Below are the distance to the site's neighbours, maximum gap near the Fermi level and substitution energy of 11 hafnium-doped crystals that contain oxygen. The calculations used PBE as implemented in VASP 6.6.1.

```
crystal	crystal structure	defect	mean distance to neighbours (Å)	max. gap near the Fermi level (eV)	substitution energy (eV)
SrSnO3	cubic perovskite	Hf-doped, cell of 40 atoms	2.061	1.70	-6.32
Si3GeO8	P2/m	Hf-doped, cell of 48 atoms	2.019	3.49	-4.02
MgAlGaO4	R3m	Hf-doped, cell of 28 atoms	2.136	1.51	-1.60
SrTi2PbO6	I4mm	Hf-doped, cell of 30 atoms	2.040	1.99	-1.03
ZrO2	P4_2/nmc	Hf-doped, cell of 24 atoms	2.062	4.07	-0.27
Zr2SeO3	Pmm2	Hf-doped, cell of 24 atoms	2.135	1.38	-0.26
NaLiNb2O6	R3	Hf-doped, cell of 40 atoms	2.042	3.20	0.37
LiTaO3	R3c	Hf-doped, cell of 40 atoms	2.076	3.62	1.02
La2O3	P-3m1	Hf-doped, cell of 30 atoms	2.234	3.75	2.05
LuYO3	P3m1	Hf-doped, cell of 30 atoms	2.178	4.07	2.20
LaYAl2O6	R32	Hf-doped, cell of 40 atoms	2.170	4.58	3.99
```

The maximum gap near the Fermi level is largest for Hf-doped LaYAl2O6, at 4.58 eV, and smallest for Hf-doped Zr2SeO3, at 1.38 eV. The maximum gap near the Fermi level and the substitution energy tend to rise together: a larger maximum gap near the Fermi level usually comes with a higher substitution energy.

Hf-doped Si3GeO8 and Hf-doped Zr2SeO3 go against this tendency. Hf-doped Si3GeO8 has the larger maximum gap near the Fermi level (3.49 eV against 1.38 eV), yet its substitution energy is lower: -4.02 eV against -0.26 eV. Hf-doped ZrO2 is another exception: it has the larger maximum gap near the Fermi level (4.07 eV against 3.62 eV for Hf-doped LiTaO3), yet its substitution energy is lower (-0.27 eV against 1.02 eV).